For 14 crystals that contain lead, the effective hole masses listed here come from calculations with PBE, carried out in CP2K. The structures used here were not relaxed with the same method. They had been relaxed with PBEsol first. Do not count the mean atomic mass among the results. You can work it out from the formula.

| crystal | hole mass (mₑ) | mean atomic mass (u) |
|---|---|---|
| Pb2TeS5 (C2/c) | 0.431 | 87.8 |
| SnPbBi2O6 (Pmm2) | 1.018 | 84.0 |
| MgSnPbS3 (I4mm) | 0.188 | 74.4 |
| Zr3HfPb4O12 (I4mm) | 0.542 | 73.6 |
| HfTi2Pb3O9 (Cm) | 0.506 | 69.3 |
| Cs4Sn3PbF12 (Im-3m) | 0.234 | 66.1 |
| BaZrSnPbO6 (Pmmm) | 0.604 | 65.0 |
| LaScPbO4 (I4mm) | 0.850 | 65.0 |
| ZrTiPb2O6 (Amm2) | 0.556 | 64.9 |
| ZrTiPb2O6 (P4mm) | 0.496 | 64.9 |
| Ba2TiPbO6 (Amm2) | 1.265 | 62.6 |
| HfFe2PbO6 (R3) | 1.767 | 59.3 |
| Nb2PbO6 (R3) | 1.963 | 54.3 |
| SiGeSnPbO8 (Imm2) | 1.571 | 46.2 |

A rough rule holds in this set. A higher mean atomic mass tends to come with a smaller effective hole mass. Treat it as a tendency only. Not every pair follows the trend. For SnPbBi2O6 the mean atomic mass is 84.0 u and the effective hole mass is 1.018 mₑ. For ZrTiPb2O6 (P4mm) they are 64.9 u and 0.496 mₑ. So SnPbBi2O6 has the higher mean atomic mass, but its effective hole mass is larger. Now group the crystals. Take the 11 that contain oxygen. Their effective hole mass averages 1.013 mₑ. For the rest, the average is 0.284 mₑ. Which crystal has the largest effective hole mass? It is Nb2PbO6, at 1.963 mₑ. The smallest belongs to MgSnPbS3, at 0.188 mₑ. A word of caution. These calculations do not show whether a crystal can be made. Some of the crystals here exist only on paper.